Elastic constant C12, effective electron mass, Young's modulus and minimum direct gap across crystals of space group P3m1

For 9 crystals of space group P3m1, the table gives the elastic constant C12, effective electron mass, Young's modulus and minimum direct gap as PBEsol calculations in VASP yield them.

| crystal | C12 (GPa) | electron mass (mₑ) | Young's modulus (GPa) | minimum direct gap (eV) |
|---|---|---|---|---|
| YAgS2 | 53.00 | 0.842 | 52.30 | 2.057 |
| Ca2AsCl | 21.43 | 0.319 | 28.72 | 1.715 |
| CdSiCS | 63.84 | 0.308 | 160.49 | 0.756 |
| Be3HgSe2S2 | 45.96 | 0.264 | 101.64 | 1.359 |
| SrAlSnH | 32.94 | 0.214 | 80.58 | 1.220 |
| ScAlIn2N4 | 115.57 | 0.174 | 151.44 | 0.947 |
| Mg2Cd2TeSe3 | 39.13 | 0.114 | 37.57 | 0.894 |
| BeCd2Te2Se | 39.73 | 0.100 | 33.42 | 0.523 |
| MgCd5Te4Se2 | 36.02 | 0.072 | 36.26 | 0.422 |

The Young's modulus ranges from 28.72 GPa for Ca2AsCl to 160.49 GPa for CdSiCS. A higher Young's modulus usually goes with a higher elastic constant C12, although the trend is not strict. One exception involves SrAlSnH and BeCd2Te2Se. Although SrAlSnH has the higher Young's modulus, with 80.58 GPa against 33.42 GPa, its elastic constant C12 of 32.94 GPa is lower than that of BeCd2Te2Se, 39.73 GPa.